**Data set: density of states near the Fermi level and outward shift of the neighbours of point defects in crystals that contain nickel**

Each row of the table corresponds to one of 9 point defects in crystals that contain nickel and gives its density of states near the Fermi level and outward shift of the neighbours. The values were calculated with PBE using VASP.

```json
[
  {"crystal": "CoNi2Si6", "crystal structure": "P-3m1", "defect": "Si-on-Ni antisite, cell of 36 atoms", "DOS within 0.4 eV of the Fermi level (states/eV per atom)": 0.28, "mean outward shift of neighbours (Å)": 0.10},
  {"crystal": "Co3NiSi8", "crystal structure": "Cmmm", "defect": "Co vacancy (site 2 of 2), cell of 23 atoms", "DOS within 0.4 eV of the Fermi level (states/eV per atom)": 0.28, "mean outward shift of neighbours (Å)": -0.04},
  {"crystal": "NiSi2", "crystal structure": "fluorite", "defect": "Si-on-Ni antisite, cell of 24 atoms", "DOS within 0.4 eV of the Fermi level (states/eV per atom)": 0.29, "mean outward shift of neighbours (Å)": 0.08},
  {"crystal": "Al2NiCu", "crystal structure": "P4/mmm", "defect": "Al vacancy, cell of 31 atoms", "DOS within 0.4 eV of the Fermi level (states/eV per atom)": 0.30, "mean outward shift of neighbours (Å)": -0.04},
  {"crystal": "NiB", "crystal structure": "Cmcm", "defect": "B vacancy, cell of 23 atoms", "DOS within 0.4 eV of the Fermi level (states/eV per atom)": 0.37, "mean outward shift of neighbours (Å)": -0.01},
  {"crystal": "TiNiSi4", "crystal structure": "R-3m", "defect": "Ni-on-Si antisite (10-fold site), cell of 24 atoms", "DOS within 0.4 eV of the Fermi level (states/eV per atom)": 0.38, "mean outward shift of neighbours (Å)": -0.02},
  {"crystal": "CoNiSi4", "crystal structure": "R-3m", "defect": "Ni-on-Si antisite (4-fold site), cell of 24 atoms", "DOS within 0.4 eV of the Fermi level (states/eV per atom)": 0.38, "mean outward shift of neighbours (Å)": 0.07},
  {"crystal": "CoNi2S4", "crystal structure": "spinel", "defect": "Ni vacancy, cell of 27 atoms", "DOS within 0.4 eV of the Fermi level (states/eV per atom)": 0.61, "mean outward shift of neighbours (Å)": -0.02},
  {"crystal": "SrNi2As2", "crystal structure": "I4/mmm", "defect": "Ni vacancy, +1.2% biaxial strain in the (001) plane, cell of 24 atoms", "DOS within 0.4 eV of the Fermi level (states/eV per atom)": 0.63, "mean outward shift of neighbours (Å)": -0.01}
]
```

In this table, the outward shift of the neighbours and the density of states near the Fermi level show no clear relation to each other. Averaged over the 5 crystals that contain silicon, the density of states near the Fermi level is 0.32 states/eV per atom. For the remaining crystals the mean is 0.48 states/eV per atom.